Crystals that contain chlorine: heat capacity at 300 K, Young's modulus and minimum direct gap

Below are 7 crystals that contain chlorine with their heat capacity at 300 K, Young's modulus and minimum direct gap, all calculated with LDA using VASP.

```
crystal           isobaric heat capacity at 300 K (J/(K·mol of atoms))  Young's modulus (GPa)  minimum direct gap (eV)
LiCl (rock salt)                                                 24.00                     67                     6.58
Ba2NCl (R-3m)                                                    24.16                     57                     0.73
BaCl2 (fluorite)                                                 24.71                     38                     5.29
CaCl2 (fluorite)                                                 24.52                     46                     4.47
SrCl2 (fluorite)                                                 24.60                     44                     5.10
AgCl (rock salt)                                                 25.16                     25                     3.15
Sr2NCl (R-3m)                                                    23.44                     89                     1.63
```

Of these, AgCl has the highest heat capacity at 300 K (25.16 J/(K·mol of atoms)) and Sr2NCl the lowest heat capacity at 300 K (23.44 J/(K·mol of atoms)). Sorting by Young's modulus reverses the order by heat capacity at 300 K in every place. The heat capacity at 300 K grows at every step along CaCl2 24.52 J/(K·mol of atoms), SrCl2 24.60 J/(K·mol of atoms), BaCl2 24.71 J/(K·mol of atoms), where one element moves down its group.